# A computational survey of volume per atom and transverse speed of sound in crystals that contain carbon

Using PET-OMAD-S within UPET, we calculated the volume per atom and transverse speed of sound of 16 crystals that contain carbon. The results are collected in the table. Values of the mean atomic mass follow from the formula of each crystal and are not calculation results.

```
crystal             mean atomic mass (u)  volume per atom (Å³)  transverse speed of sound (km/s)
HfTaC2 (Cm)                         95.9                 11.50                             3.484
Sc3ZrB2C4 (Amm2)                    29.6                 11.52                             4.210
ScZr3B2C4 (Amm2)                    38.8                 11.60                             4.156
Ti3SiC2 (P6_3/mmc)                  32.6                 11.74                             5.350
Zr3Hf5C2N6 (Pm)                     79.6                 11.75                             3.672
SiSn2C5 (R3m)                       40.7                 12.22                             2.847
Ta2PC (P6_3/mmc)                   101.2                 13.25                             3.258
TaC (zinc blende)                   96.5                 13.76                             2.486
TaNbC2 (P-4m2)                      74.5                 13.81                             2.670
ZrNb3Al2C2 (P3m1)                   56.0                 14.91                             4.020
Si4GeC (C222_1)                     32.8                 16.28                             4.636
GeSn4C3 (Amm2)                      72.9                 18.71                             2.823
Zn2P3C2N (Cc)                       32.7                 19.98                             2.217
In2CS (R3m)                         68.4                 20.60                             2.374
SiSnPbC (Pmm2)                      91.5                 22.25                             2.074
Ge7Pb3C2 (Cm)                       96.2                 22.44                             1.150
```

In general, the volume per atom is smaller where the transverse speed of sound is higher, although the relation is not strict. One departure from the trend concerns Si4GeC and HfTaC2: the transverse speed of sound of Si4GeC is higher (4.636 km/s versus 3.484 km/s), yet its volume per atom (16.28 Å³) is larger than that of HfTaC2 (11.50 Å³).

The comparison of SiSn2C5 with GeSn4C3 is instructive: the transverse speed of sound is practically equal (2.847 km/s versus 2.823 km/s), while the volume per atom differs clearly (12.22 Å³ versus 18.71 Å³). Averaged over the 4 crystals that contain zirconium, the transverse speed of sound is 4.014 km/s. The other crystals average 2.947 km/s. Among the crystals considered, Ti3SiC2 has the highest transverse speed of sound (5.350 km/s), while Ge7Pb3C2 has the lowest (1.150 km/s).